Calculated defect formation energy and density of states near the Fermi level are given for 9 point defects in crystals that contain selenium. The calculations used rVV10 and were run in VASP.

\begin{tabular}{lrrrr}
\hline
crystal & crystal structure & defect & defect formation energy (eV) & DOS within 0.4 eV of the Fermi level (states/eV per atom) \\
\hline
NbWTeSe3 & P3m1 & W-on-Se antisite (site 1 of 3), cell of 24 atoms & 4.965 & 0.637 \\
PdSe2 & Pa-3 & Cu interstitial, cell of 25 atoms & 1.077 & 0.560 \\
TiMoSe2S2 & P3m1 & Mo interstitial, cell of 25 atoms & 0.357 & 0.531 \\
PdPtSe4 & P2/m & Pd-on-Se antisite (next to 2 Pd and 1 Pt), cell of 24 atoms & 0.620 & 0.367 \\
P8TeSe3 & P3m1 & Se-on-P antisite (site 3 of 8), cell of 48 atoms & 0.166 & 0.335 \\
Mo4Te5Se3 & Pm & Mo vacancy (site 2 of 4), cell of 23 atoms & 1.980 & 0.332 \\
NbWSe4 & P-6m2 & H interstitial, cell of 25 atoms & -0.622 & 0.305 \\
MnSb2Se4 & C2/m & Se vacancy (site 4 of 4), cell of 27 atoms & 1.672 & 0.225 \\
Pt5Se8S2 & Cm & Pt-on-Se antisite (site 8 of 8), cell of 30 atoms & 0.930 & 0.201 \\
\hline
\end{tabular}

Sorting the crystals by density of states near the Fermi level gives no systematic ordering of the defect formation energy. The defects carry no charge, and the atoms added or removed are exchanged with the pure elements.